Computed formation energy, band gap on the k-point mesh and volume per atom for a set of crystals that contain vanadium

We report the formation energy, band gap on the k-point mesh and volume per atom of 15 crystals that contain vanadium, calculated at the PBE+U level with VASP 6.6.1. Gaps under 0.1 eV are given as zero.

```
crystal,formation energy (eV/atom),gap on the k-point mesh (eV),volume per atom (Å³)
Na4VNi3O8 (R-3m),-1.68,0.0,10.48
Na5VO5 (C2/c),-2.01,2.5,13.62
RbVWO6 (Ima2),-2.32,2.1,14.94
Li2V3O7 (Fmmm),-2.43,1.0,11.01
Nb2V2Zn2O9 (P-3c1),-2.48,0.8,11.84
K2CaV4O12 (P4/mmm),-2.54,2.6,17.83
Ca2VSbO6 (C2/m),-2.72,2.1,12.20
Sr4VRe2O12 (R-3),-2.77,0.0,12.96
Ca2V2CrO8 (C2/m),-2.78,0.5,12.33
Rb2KVF6 (I4/mmm),-3.17,2.5,18.61
La3VPbO8 (Cmcm),-3.23,2.8,16.45
SrLaVO4 (Aem2),-3.24,1.7,14.12
Ca2TiVO6 (P-1),-3.25,1.2,11.41
Ba2ZrVO6 (I4/mmm),-3.31,1.0,13.89
YV2F11 (I4/mcm),-3.39,1.9,13.74
```

In broad terms, the volume per atom tends to be larger where the band gap on the k-point mesh is larger. Comparing Ca2VSbO6 with Ba2ZrVO6 illustrates a departure from the trend. With a band gap on the k-point mesh of 2.1 eV against 1.0 eV, Ca2VSbO6 might be expected to follow the pattern, yet its volume per atom of 12.20 Å³ is smaller than the 13.89 Å³ found for Ba2ZrVO6.